Maximum gap near the Fermi level, distance to the site's neighbours and change in volume per atom of point defects in crystals that contain mercury from calculation

Here I collect 6 point defects in crystals that contain mercury and give their maximum gap near the Fermi level, distance to the site's neighbours and change in volume per atom, each calculated with r2SCAN+rVV10 using VASP 6.6.1.

| crystal | crystal structure | defect | max. gap near the Fermi level (eV) | mean distance to neighbours (Å) | change in volume (%) |
|---|---|---|---|---|---|
| HgSe | P3_221 | Pt-doped, cell of 24 atoms | 0.448 | 2.47 | -3.27 |
| Cd3HgTe4 | R3m | Sb-doped, cell of 32 atoms | 0.396 | 2.74 | -0.34 |
| ZnCdHgS3 | C2 | Ga-doped, cell of 24 atoms | 0.785 | 2.32 | -0.30 |
| HgPbS2 | R3m | 12.5% As | 0.554 | 2.60 | 1.15 |
| HgAl2Se4 | C2 | 25% Sn, +3% biaxial strain in the (110) plane | 0.972 | 2.69 | 2.67 |
| HgCN2 | P2_1/c | Ge-doped, cell of 32 atoms | 1.831 | 1.94 | 4.72 |

Of all the crystals here, Ge-doped HgCN2 has the largest change in volume per atom (4.72 %), while Pt-doped HgSe has the smallest (-3.27 %). On the whole, the change in volume per atom is larger where the maximum gap near the Fermi level is larger, though not in every case. The tendency does not hold for Pt-doped HgSe and Sb-doped Cd3HgTe4. The maximum gap near the Fermi level of Pt-doped HgSe is 0.448 eV and that of Sb-doped Cd3HgTe4 is 0.396 eV, but the change in volume per atom of Pt-doped HgSe, -3.27 %, is smaller than the -0.34 % of Sb-doped Cd3HgTe4.